The maximum atomic spin moment and elastic constant C44 of 8 crystals of space group Fm-3m, calculated at the PBEsol level with the unnamed plane-wave code, are listed in the table.

| crystal | max. spin moment of an atom (μB) | C44 (GPa) |
|---|---|---|
| BaMnF6 | 2.48 | 5.1 |
| SrMnF6 | 2.47 | 6.8 |
| Na6MnCl8 | 4.34 | 11.0 |
| MnZnF6 | 2.48 | 20.6 |
| Sr2ScRuO6 | 1.31 | 74.2 |
| Ba2AlRuO6 | 1.46 | 124.1 |
| BaSrMn2O6 | 2.37 | 126.0 |
| Ni7Pd | 0.74 | 138.1 |

Among the crystals listed, Ni7Pd exhibits the highest elastic constant C44, at 138.1 GPa, while BaMnF6 exhibits the lowest, at 5.1 GPa. A broad inverse correlation between elastic constant C44 and maximum atomic spin moment is observed, with a higher elastic constant C44 mostly going together with a smaller maximum atomic spin moment. This tendency is not followed by BaSrMn2O6 and Sr2ScRuO6. Although the elastic constant C44 of BaSrMn2O6 is higher (126.0 GPa against 74.2 GPa), its maximum atomic spin moment of 2.37 μB is larger than the 1.31 μB of Sr2ScRuO6. A mean elastic constant C44 of 10.8 GPa is found for the 3 crystals that contain fluorine, and of 94.7 GPa for the others.